# Calculated work function and density of states near the Fermi level of films with (110) faces

The table below lists the work function and density of states near the Fermi level of 11 films with (110) faces, as calculated with AM05 in SIESTA 5.4.2. The crystal structures used here had previously been relaxed with PBE.

| crystal | crystal structure | film | work function (eV) | DOS within 0.2 eV of the Fermi level (states/eV per atom) |
|---|---|---|---|---|
| FePd(110) | P4/mmm | 5.7 Å | 4.4 | 1.0 |
| SrAg2(110) | Imma | 10.3 Å | 2.6 | 0.5 |
| Fe2CoNi(110) | P4/mmm | 4.1 Å | 4.5 | 0.8 |
| Zr2CN(110) | P4/mmm | 4.7 Å | 2.5 | 0.3 |
| LuAu(110) | CsCl type | 5.0 Å | 3.0 | 0.6 |
| TiSnTe4(110) | Imma | 5.7 Å | 4.8 | 0.4 |
| TaMo2(110) | Fmmm | 5.3 Å | 3.5 | 1.1 |
| HfTiSi2Ge2(110) | F222 | 6.6 Å | 4.5 | 0.5 |
| In2TeSe(110) | P4/mmm | 9.2 Å | 4.3 | 0.4 |
| MnGa(110) | P4/mmm | 9.6 Å | 4.4 | 0.7 |
| NiSiGe(110) | half-Heusler | 9.9 Å | 4.6 | 0.3 |

No clear relation between density of states near the Fermi level and work function is apparent in this table.